## Table of outward shift of the neighbours and defect formation energy for point defects in crystals that contain selenium

Here are 7 point defects in crystals that contain selenium. For each one we give the outward shift of the neighbours and defect formation energy, calculated with PBEsol in the unnamed plane-wave code.

```
crystal     crystal structure                                                                                 defect  mean outward shift of neighbours (Å)  defect formation energy (eV)
Lu4Se3S                 Pm-3m                                                     S-on-Se antisite, cell of 32 atoms                                 -0.13                         -0.78
CdSn3Se4                 R-3m                                      Cd-on-Sn antisite (site 2 of 2), cell of 32 atoms                                 -0.09                          0.08
Pb2TeSe                  C2/m                                             Se vacancy (site 1 of 2), cell of 35 atoms                                  0.01                          2.23
SnPb4TeSe4                 Cm                                      Pb-on-Se antisite (site 2 of 4), cell of 30 atoms                                  0.06                          2.72
ZnBeTeSe                 Pmm2                                                           Te vacancy, cell of 31 atoms                                 -0.14                          2.73
Cr3Se4                    P-1                                      Se-on-Cr antisite (site 2 of 2), cell of 28 atoms                                  0.22                          3.04
MgZnSe2                    Cm  Mg vacancy (site 2 of 2), +0.8% biaxial strain in the (10-10) plane, cell of 31 atoms                                 -0.13                          4.81
```

Knowing the outward shift of the neighbours of a crystal in this table does not tell you much about its defect formation energy. The outward shift of the neighbours spans a range from -0.14 Å for the Te vacancy in ZnBeTeSe to 0.22 Å for the Se-on-Cr antisite in Cr3Se4.

We treat the defects as neutral. Atoms added or removed are exchanged with the pure elements, and the energies are given on that basis.